# Tabulated maximum atomic spin moment, mean nearest-neighbour distance, work function and density of states near the Fermi level for sheets that contain iron

The table below lists the maximum atomic spin moment, mean nearest-neighbour distance, work function and density of states near the Fermi level of 10 sheets that contain iron. All values were calculated with rev-vdW-DF2 using VASP.

| crystal | form | max. spin moment of an atom (μB) | mean nearest-neighbour distance (Å) | work function (eV) | DOS within 0.2 eV of the Fermi level (states/eV per atom) |
|---|---|---|---|---|---|
| MnFeSe2 | 4 layers | 1.5 | 2.36 | 4.601 | 0.9 |
| LiFeI4 | single layer | 3.4 | 2.77 | 5.928 | 0.9 |
| VFeBr6 | single layer | 3.6 | 2.51 | 5.975 | 1.6 |
| Ga2FeS4 | single layer | 3.2 | 2.29 | 4.514 | 0.6 |
| FeBr2 | 3 layers | 3.5 | 2.60 | 5.421 | 0.9 |
| NbFeSe2O2 | 2 layers | 2.6 | 2.14 | 5.511 | 0.6 |
| FeI2 | 3 layers | 3.4 | 2.80 | 5.148 | 1.1 |
| Fe2NiSe3 | single layer | 0.1 | 2.29 | 4.580 | 0.6 |
| FeCl2 | parallel, Cl over Cl | 3.5 | 2.45 | 5.687 | 0.8 |
| FeTe | 3 layers | 2.0 | 2.56 | 4.531 | 0.7 |

A tendency is seen for the mean nearest-neighbour distance to increase with the density of states near the Fermi level: crystals with a higher density of states near the Fermi level mostly show a larger mean nearest-neighbour distance. An exception is provided by MnFeSe2 and FeTe. The density of states near the Fermi level is higher for MnFeSe2, at 0.9 states/eV per atom compared with 0.7 states/eV per atom, yet the mean nearest-neighbour distance of MnFeSe2 is smaller, at 2.36 Å compared with 2.56 Å.